Calculations with r2SCAN+D4 in the unnamed plane-wave code gave the surface energy, minimum direct gap, mean nearest-neighbour distance and electron affinity of 6 films with (110) faces, which are listed in the table.

| crystal | crystal structure | film | surface energy (J/m²) | minimum direct gap (eV) | mean nearest-neighbour distance (Å) | electron affinity (eV) |
|---|---|---|---|---|---|---|
| BP(110) | zinc blende | 11.3 Å | 2.324 | 1.39 | 1.93 | 5.3 |
| Mg3ZnO4(110) | P4/mmm | 6.3 Å | 1.152 | 3.62 | 2.09 | 1.9 |
| Cu2SiS3(110) | Cmc2_1 | 10.9 Å | 0.598 | 1.83 | 2.15 | 3.9 |
| BeTe(110) | zinc blende | 9.9 Å | 0.554 | 2.68 | 2.40 | 3.5 |
| AgGaS2(110) | I-42d | 4.1 Å | 0.514 | 3.06 | 2.27 | 3.6 |
| CdTe(110) | zinc blende | 7.0 Å | 0.365 | 1.92 | 2.78 | 3.6 |

Crystals with a higher surface energy mostly had a smaller mean nearest-neighbour distance. Against this, BeTe(110) had a higher surface energy than AgGaS2(110) (0.554 J/m² and 0.514 J/m²), while its mean nearest-neighbour distance was larger (2.40 Å and 2.27 Å). BP(110) had the highest surface energy, at 2.324 J/m², and CdTe(110) the lowest, at 0.365 J/m².